Results on elastic constant C33 and minimum optical phonon frequency for crystals of three elements

The table below lists the elastic constant C33 and minimum optical phonon frequency of 13 crystals of three elements, as calculated with MACE-MPA-0 in MACE.

```json
[
  {"crystal": "TiTa2Ru3", "structure": "P4/mmm", "C33 (GPa)": 265.63, "min. optical phonon at Γ (cm⁻¹)": 48},
  {"crystal": "NiAuPb4", "structure": "I422", "C33 (GPa)": 79.15, "min. optical phonon at Γ (cm⁻¹)": 12},
  {"crystal": "MgZn3O4", "structure": "P3m1", "C33 (GPa)": 187.83, "min. optical phonon at Γ (cm⁻¹)": 73},
  {"crystal": "CaAlCd", "structure": "P-62m", "C33 (GPa)": 57.66, "min. optical phonon at Γ (cm⁻¹)": 70},
  {"crystal": "ScAlO3", "structure": "R-3c", "C33 (GPa)": 287.55, "min. optical phonon at Γ (cm⁻¹)": -225},
  {"crystal": "CoCuPt", "structure": "P6_3/mmc", "C33 (GPa)": 375.38, "min. optical phonon at Γ (cm⁻¹)": -54},
  {"crystal": "Ti4NiRh5", "structure": "P4/mmm", "C33 (GPa)": 255.79, "min. optical phonon at Γ (cm⁻¹)": 51},
  {"crystal": "CaMg4Sc", "structure": "P-6m2", "C33 (GPa)": 63.40, "min. optical phonon at Γ (cm⁻¹)": 81},
  {"crystal": "B2TeC", "structure": "I-42d", "C33 (GPa)": 252.69, "min. optical phonon at Γ (cm⁻¹)": 173},
  {"crystal": "ScTiO3", "structure": "R-3c", "C33 (GPa)": 112.45, "min. optical phonon at Γ (cm⁻¹)": -256},
  {"crystal": "Ti2Si3C5", "structure": "R3m", "C33 (GPa)": 314.01, "min. optical phonon at Γ (cm⁻¹)": 85},
  {"crystal": "TiTa2Ru3", "structure": "P-3m1", "C33 (GPa)": 288.36, "min. optical phonon at Γ (cm⁻¹)": 102},
  {"crystal": "HfTiC2", "structure": "P4/mmm", "C33 (GPa)": 535.74, "min. optical phonon at Γ (cm⁻¹)": 197}
]
```

For these crystals, minimum optical phonon frequency and elastic constant C33 appear to vary independently of each other. For the 3 entries that contain carbon, the mean elastic constant C33 amounts to 367.48 GPa, as against 197.32 GPa for the remainder. As is customary, imaginary phonon frequencies are reported in the table as negative numbers. Their occurrence indicates that this form of the structure is not stable.